Listed below are the minimum optical phonon frequency, elastic constant C13 and elastic constant C44 of 9 crystals of space group P-6, as obtained from calculations at the PBEsol level with VASP.

```
crystal	min. optical phonon at Γ (cm⁻¹)	C13 (GPa)	C44 (GPa)
Pd6SiGe2	43	166	92.02
La2Br3F3	54	43	6.72
Ca3Ag3BiP2	63	43	39.63
Ta2VN3	151	148	178.91
Ta2NbN3	150	166	195.52
La2I3Br3	60	27	23.06
La2Br3Cl3	77	30	25.10
Ca3Ag3SbP2	66	45	43.62
Ta2WN3	138	222	162.81
```

Ta2VN3 shows the highest minimum optical phonon frequency in the set, 151 cm⁻¹, while the lowest minimum optical phonon frequency, 43 cm⁻¹, is found for Pd6SiGe2. In the majority of cases, the crystals of higher elastic constant C44 are also those of higher minimum optical phonon frequency.

An exception is Pd6SiGe2. Its elastic constant C44 (92.02 GPa) is higher than that of La2Br3Cl3 (25.10 GPa), yet its minimum optical phonon frequency, 43 cm⁻¹, is lower than the 77 cm⁻¹ of La2Br3Cl3. The mean minimum optical phonon frequency is 146 cm⁻¹ for the 3 entries that contain tantalum and 60 cm⁻¹ for all other entries.